## Density of states near the Fermi level and Fermi velocity across crystals that contain cobalt

Tabulated are calculated density of states near the Fermi level and Fermi velocity (PBEsol, FLEUR MaX-R8.1) for 10 crystals that contain cobalt. Before these calculations, each structure was relaxed with PBE. Unlike the other columns, the mean atomic mass is fixed by the formula alone.

| crystal | structure | DOS within 0.2 eV of the Fermi level (states/eV per atom) | mean atomic mass (u) | mean Fermi velocity (×10⁵ m/s) |
|---|---|---|---|---|
| TaCo2Ru | P4/mmm | 1.07 | 100 | 3.1 |
| La2CoNi | R3m | 1.23 | 99 | 2.1 |
| Co2NiIr | Pmmm | 1.57 | 92 | 2.4 |
| Al2CoPt | P4/mmm | 0.36 | 77 | 5.7 |
| CoNiAs2 | P-3m1 | 0.69 | 67 | 4.4 |
| MnCo3 | P2/m | 1.22 | 58 | 2.4 |
| FeCo | Imma | 0.70 | 57 | 3.7 |
| Al2CoRu | Heusler | 0.54 | 53 | 4.5 |
| TiAlCoNi | P4mm | 0.85 | 48 | 2.6 |
| CoSi2 | fluorite | 0.35 | 38 | 7.4 |

Co2NiIr has the highest density of states near the Fermi level (1.57 states/eV per atom), CoSi2 the lowest (0.35 states/eV per atom). Where the Fermi velocity is higher, the density of states near the Fermi level is usually lower. An exception is TaCo2Ru: its Fermi velocity is higher than that of TiAlCoNi (3.1 ×10⁵ m/s against 2.6 ×10⁵ m/s), yet its density of states near the Fermi level is higher (1.07 states/eV per atom against 0.85 states/eV per atom). Averaged over the 3 crystals that contain aluminium, the density of states near the Fermi level is 0.58 states/eV per atom. The remaining crystals average 0.98 states/eV per atom.